Calculated distance to the site's neighbours, change in volume per atom and maximum gap near the Fermi level for point defects in crystals that contain niobium

This table covers 6 point defects in crystals that contain niobium. Its columns give the distance to the site's neighbours, change in volume per atom and maximum gap near the Fermi level. The numbers come from r2SCAN calculations run in VASP.

| crystal | crystal structure | defect | mean distance to neighbours (Å) | change in volume (%) | max. gap near the Fermi level (eV) |
|---|---|---|---|---|---|
| BaNaHfNbO6 | F-43m | W-doped, cell of 40 atoms | 1.951 | −0.48 | 2.65 |
| KNbO3 | R3m | Ta-doped, cell of 35 atoms | 1.917 | −0.30 | 2.67 |
| LiNbO3 | R3c | 25% Si | 1.805 | −0.17 | 3.23 |
| NbFeSb | half-Heusler | Ti-doped, cell of 24 atoms | 2.591 | −0.17 | 0.48 |
| LiNbCl6 | R-3 | Ta-doped, cell of 32 atoms | 2.359 | 0.08 | 2.45 |
| YNbSi2O8 | I-4m2 | 25% Ga | 1.812 | 3.44 | 2.71 |

We looked for a connection between the change in volume per atom and the distance to the site's neighbours. In this table, none is clearly visible.